In the table that follows, 10 crystals that contain platinum are listed together with their basal-plane Drude plasma energy, density and c-axis product of resistivity and mean free path, as calculated with PBE in VASP 6.6.1.

| crystal | structure | basal-plane Drude plasma energy (eV) | density (g/cm³) | c-axis product of resistivity and mean free path (×10⁻¹⁶ Ω m²) |
|---|---|---|---|---|
| Cu2Pt | I4/mmm | 7.149 | 13.489 | 10.724 |
| Au2Pt | I4/mmm | 7.024 | 19.101 | 11.435 |
| NiPt | R-3m | 7.010 | 15.530 | 7.224 |
| FeNiPt | P3m1 | 6.997 | 13.056 | 11.643 |
| Fe2NiPt | P3m1 | 6.449 | 11.709 | 14.557 |
| Fe2PdPt | I4/mmm | 6.163 | 12.327 | 11.045 |
| NiCu2Pt | P3m1 | 6.032 | 12.223 | 11.206 |
| MnFe2Pt | P3m1 | 5.019 | 11.732 | 12.904 |
| Mn2NiPt | I4/mmm | 4.941 | 10.850 | 6.767 |
| Mn2PdPt | P4mm | 4.711 | 11.980 | 9.396 |

The c-axis product of resistivity and mean free path and the basal-plane Drude plasma energy do not appear to be related in any clear way for the crystals listed here. The values of the c-axis product of resistivity and mean free path extend from 6.767 ×10⁻¹⁶ Ω m², obtained for Mn2NiPt, up to 14.557 ×10⁻¹⁶ Ω m², obtained for Fe2NiPt.